## Change in volume per atom, distance to the site's neighbours and substitution energy across silicon-doped crystals

For 11 silicon-doped crystals we calculated the change in volume per atom, distance to the site's neighbours and substitution energy with MACE-MPA-0+D3(BJ) in MACE, and the table collects those values.

```json
[
  {"crystal": "GeS2", "crystal structure": "P4_2/nmc", "defect": "Si-doped, cell of 24 atoms", "change in volume (%)": -0.6, "mean distance to neighbours (Å)": 2.15, "substitution energy (eV)": -1.0},
  {"crystal": "Cu2ZnSnSe4", "crystal structure": "I-42m", "defect": "Si-doped, cell of 32 atoms", "change in volume (%)": -1.0, "mean distance to neighbours (Å)": 2.35, "substitution energy (eV)": 1.8},
  {"crystal": "Al4TeSeS2", "crystal structure": "P3m1", "defect": "Si-doped, cell of 32 atoms", "change in volume (%)": 0.1, "mean distance to neighbours (Å)": 2.30, "substitution energy (eV)": 1.0},
  {"crystal": "AlGa4InAs2P4", "crystal structure": "Cm", "defect": "Si-doped, cell of 36 atoms", "change in volume (%)": 0.6, "mean distance to neighbours (Å)": 2.39, "substitution energy (eV)": 1.3},
  {"crystal": "ScAlN2", "crystal structure": "R-3m", "defect": "Si-doped, cell of 32 atoms", "change in volume (%)": -0.8, "mean distance to neighbours (Å)": 2.00, "substitution energy (eV)": 1.0},
  {"crystal": "CdGeAs2", "crystal structure": "I-42d", "defect": "Si-doped, cell of 32 atoms", "change in volume (%)": -0.8, "mean distance to neighbours (Å)": 2.37, "substitution energy (eV)": -0.2},
  {"crystal": "Al3Ga3Sb4As2", "crystal structure": "Cm", "defect": "Si-doped, cell of 24 atoms", "change in volume (%)": -2.1, "mean distance to neighbours (Å)": 2.41, "substitution energy (eV)": 0.7},
  {"crystal": "Sb2AsS2", "crystal structure": "C2/m", "defect": "Si-doped, cell of 30 atoms", "change in volume (%)": -0.4, "mean distance to neighbours (Å)": 2.58, "substitution energy (eV)": 0.5},
  {"crystal": "GaIn5As2N4", "crystal structure": "P31m", "defect": "Si-doped, cell of 36 atoms", "change in volume (%)": -0.6, "mean distance to neighbours (Å)": 2.47, "substitution energy (eV)": 1.2},
  {"crystal": "BiI", "crystal structure": "C2/m", "defect": "Si-doped, cell of 24 atoms", "change in volume (%)": -1.7, "mean distance to neighbours (Å)": 2.78, "substitution energy (eV)": 1.3},
  {"crystal": "WS2", "crystal structure": "P6_3/mmc", "defect": "Si-doped, cell of 24 atoms", "change in volume (%)": 1.3, "mean distance to neighbours (Å)": 2.36, "substitution energy (eV)": 2.9}
]
```

If you try to match substitution energy against change in volume per atom, nothing systematic comes out here. The substitution energy spans from -1.0 eV for Si-doped GeS2 up to 2.9 eV for Si-doped WS2.

All defects here carry no charge. Their energies assume that atoms are exchanged with the pure elements.